Calculated distance to the site's neighbours and change in volume per atom of point defects in crystals that contain arsenic

We list 11 point defects in crystals that contain arsenic in the table below. Each row shows the distance to the site's neighbours and change in volume per atom of one crystal. These values were computed with SevenNet-l3i5 in SevenNet.

| crystal | crystal structure | defect | mean distance to neighbours (Å) | change in volume (%) |
|---|---|---|---|---|
| InAs | zinc blende | 25% Mn | 2.4759 | -7.16 |
| CaFe2As2 | I4/mmm | P-doped, cell of 25 atoms | 2.2018 | -1.25 |
| BAsC2 | Pmm2 | 6.25% O, +1% biaxial strain in the (100) plane | 1.9867 | 3.75 |
| Al2In2AsP3 | R3m | Cd-doped, cell of 32 atoms | 2.6080 | 1.27 |
| Ca2AuAs | Immm | 6.25% Na, −3% biaxial strain in the (110) plane | 3.2957 | -0.39 |
| Al2GaInSbAs3 | P1 | 25% Ge | 2.5047 | -1.28 |
| AlInSbAs | R3m | Ga-doped, cell of 28 atoms | 2.6329 | -0.16 |
| Al4Ga2Sb5As | P3m1 | Pb-doped, cell of 48 atoms | 2.9335 | 1.26 |
| Al4In4AsP7 | P2 | S-doped, cell of 32 atoms | 2.5503 | 0.03 |
| Al2Ga4As3P3 | Pm | Se-doped, cell of 24 atoms | 2.5663 | 1.80 |
| Li2Zn2AsP | R3m | C-doped, +1.2% biaxial strain in the (0001) plane, cell of 24 atoms | 2.3036 | -2.26 |

The largest distance to the site's neighbours belongs to Ca2AuAs with 6.25% Na. The smallest distance to the site's neighbours belongs to BAsC2 with 6.25% O. Knowing the distance to the site's neighbours of a crystal here says little about its change in volume per atom. The distance to the site's neighbours is almost equal for InAs with 25% Mn (2.4759 Å) and Al2GaInSbAs3 with 25% Ge (2.5047 Å). The change in volume per atom is not. It is -7.16 % for InAs with 25% Mn and -1.28 % for Al2GaInSbAs3 with 25% Ge.